Results for crystals of space group Immm: density, formation energy and mean nearest-neighbour distance

For each of 8 crystals of space group Immm, we calculated the density, formation energy and mean nearest-neighbour distance with PBEsol, using VASP 6.6.1, and the results are collected in the table below.

| crystal | density (g/cm³) | formation energy (eV/atom) | mean nearest-neighbour distance (Å) |
|---|---|---|---|
| Zr4TiN5 | 7.056 | -1.93 | 2.223 |
| Zr2HfTi2N5 | 8.093 | -1.92 | 2.183 |
| Gd2TiN3 | 8.737 | -1.68 | 2.255 |
| Mg2ZnTeSe2 | 5.184 | -0.81 | 2.716 |
| ScGa2N3 | 6.213 | -0.78 | 2.106 |
| TaNbS5 | 4.317 | -0.64 | 2.371 |
| HgPb2Se3 | 8.878 | -0.37 | 2.911 |
| NiAsTe | 7.989 | -0.04 | 2.564 |

The density ranges from 4.317 g/cm³ for TaNbS5 up to 8.878 g/cm³ for HgPb2Se3. If you compare the density with the mean nearest-neighbour distance crystal by crystal, no clear trend appears. Averaged over the 3 crystals that contain titanium, the density is 7.962 g/cm³. For the remaining crystals the average is 6.516 g/cm³.